### Density of states near the Fermi level and work function for a set of films that contain copper

The table lists the density of states near the Fermi level and work function of 13 films that contain copper, calculated with PBEsol in SIESTA 5.4.2. The calculations used structures relaxed at the PBE level.

| crystal | crystal structure | film | DOS within 0.2 eV of the Fermi level (states/eV per atom) | work function (eV) |
|---|---|---|---|---|
| La2CuO4(100) | I4/mmm | 10.0 Å | 0.26 | 4.25 |
| CuSn4(110) | Ccce | 11.3 Å | 0.46 | 4.10 |
| Al2Cu(101) | I4/mcm | 9.5 Å | 0.40 | 4.41 |
| CoCu(11-20) | WC type | 5.0 Å | 1.17 | 4.22 |
| Hf2CuPt(110) | – | 9 Å, Cu at the surface | 0.94 | 3.71 |
| Ni3CuPt2(110) | – | 12 Å, Cu at the surface | 1.53 | 4.60 |
| CuAu4(10-11) | R-3m | 5.0 Å | 0.32 | 5.33 |
| Zn2Cu5(11-20) | R-3m | 5.3 Å | 0.31 | 4.01 |
| AlCu(10-10) | R-3m | 6.4 Å | 0.31 | 4.26 |
| MnCu5(001) | P2/m | 12.7 Å | 0.44 | 4.75 |
| TiAlCu2(110) | P4mm | 6.2 Å | 0.79 | 4.20 |
| AlCo2Cu2(001) | I4/mmm | 14.6 Å | 1.16 | 4.42 |
| ZnCuS4(001) | P2_1/c | 11.9 Å | 0.38 | 5.14 |

Work function and density of states near the Fermi level show no systematic correlation here. Ni3CuPt2(110) has the highest density of states near the Fermi level in the table (1.53 states/eV per atom), and La2CuO4(100) has the lowest density of states near the Fermi level (0.26 states/eV per atom).